### Results of a calculation of band gaps for crystals of space group R-3m that contain nitrogen

For this numerical experiment the band gaps of 7 crystals of space group R-3m that contain nitrogen were calculated with AM05, using VASP 6.6.1, and the results are collected in the following table. The structures used here were not relaxed in the present calculations but had previously been relaxed with PBEsol. Unlike the other columns, the mean atomic mass was not calculated but derived from the formula of each crystal.

| crystal | band gap (eV) | mean atomic mass (u) |
|---|---|---|
| Sr2IN | 1.9 | 79 |
| ScInN2 | 1.0 | 47 |
| ScGaN2 | 0.8 | 36 |
| Y2ScGaN4 | 0.5 | 44 |
| ScAlN2 | 0.4 | 25 |
| Al2PN | 0.0 | 25 |
| ScTiN2 | 0.0 | 30 |

As a rule, though not without exceptions, the crystals with a larger band gap are also those with a higher mean atomic mass. Not all crystals follow the trend, as ScAlN2 and ScTiN2 show. The band gap is larger for ScAlN2 (0.4 eV versus 0.0 eV), but the mean atomic mass of ScAlN2, 25 u, is lower than that of ScTiN2, 30 u. The series ScAlN2 0.4 eV, ScGaN2 0.8 eV, ScInN2 1.0 eV differs only in one element, which moves down a group of the periodic table, and the band gap grows with every step.